The values in this table are mean nearest-neighbour distance and density of states near the Fermi level for 10 crystals that contain oxygen, calculated in VASP 6.6.1 at the r2SCAN level.

| crystal | structure | mean nearest-neighbour distance (Å) | DOS within 0.2 eV of the Fermi level (states/eV per atom) |
|---|---|---|---|
| SbO2F | P4/mmm | 1.93 | 0.09 |
| In2NiO4 | I4/mmm | 1.97 | 0.10 |
| NaTi2O4 | Imm2 | 1.95 | 0.17 |
| FeRuBi2O6 | R-3m | 2.07 | 0.29 |
| NbO | Pm-3m | 2.11 | 0.33 |
| SrHfTi2O6 | P4/mmm | 2.06 | 0.45 |
| TaNb2CO2 | Cm | 2.23 | 0.47 |
| HfWO4 | P4/mmm | 2.14 | 0.69 |
| Ti3PO2 | P-3m1 | 2.22 | 0.71 |
| MgPdO2 | R-3m | 2.14 | 1.27 |

At the top end of the density of states near the Fermi level column sits MgPdO2 with 1.27 states/eV per atom. At the bottom end sits SbO2F with 0.09 states/eV per atom. Crystals with a higher density of states near the Fermi level tend to have a larger mean nearest-neighbour distance as well, though this is a tendency rather than a strict rule. The trend does not hold everywhere. MgPdO2 has a higher density of states near the Fermi level than TaNb2CO2 (1.27 states/eV per atom vs. 0.47 states/eV per atom), and still its mean nearest-neighbour distance (2.14 Å) is smaller than that of TaNb2CO2 (2.23 Å).